Point defects in crystals that contain oxygen: defect formation energy, maximum shift of a host atom and gap between filled and empty levels

The table below lists the defect formation energy, maximum shift of a host atom and gap between filled and empty levels of 7 point defects in crystals that contain oxygen. I calculated all values with r2SCAN in VASP.

| crystal | crystal structure | defect | defect formation energy (eV) | max. shift of a host atom (Å) | gap between filled and empty levels (eV) |
|---|---|---|---|---|---|
| MgSb2O6 | P4_2/mnm | Sb-on-Mg antisite, cell of 36 atoms | 7.735 | 0.14 | 0.00 |
| HfWO5 | C2/m | Xe interstitial, cell of 29 atoms | 3.441 | 0.39 | 1.87 |
| Rb3NbO8 | I-42m | Rb interstitial, cell of 25 atoms | 0.309 | 0.92 | 1.89 |
| Si2GeSnO8 | Pm | Si vacancy (site 2 of 2), cell of 47 atoms | 14.303 | 0.32 | 0.30 |
| TiO2 | Pbcn | O vacancy, cell of 23 atoms | 5.909 | 0.23 | 0.37 |
| Mg2TiSiO6 | R3 | Ti vacancy, cell of 39 atoms | 15.027 | 0.32 | 0.00 |
| Cr2CoO4 | spinel | Cr vacancy, cell of 27 atoms | 5.366 | 0.22 | 0.00 |

- On the whole, maximum shift of a host atom rises with gap between filled and empty levels in this table, though not in every case.
- There are exceptions, such as the O vacancy in TiO2 and the Ti vacancy in Mg2TiSiO6: the O vacancy in TiO2 has the larger gap between filled and empty levels (0.37 eV against 0.00 eV), yet its maximum shift of a host atom is smaller (0.23 Å against 0.32 Å).
- The Xe interstitial in HfWO5 and the Rb interstitial in Rb3NbO8 have nearly the same gap between filled and empty levels (1.87 eV and 1.89 eV) but clearly different maximum shifts of a host atom (0.39 Å and 0.92 Å).

I treat the defects as neutral and take the pure elements as the source and sink for exchanged atoms.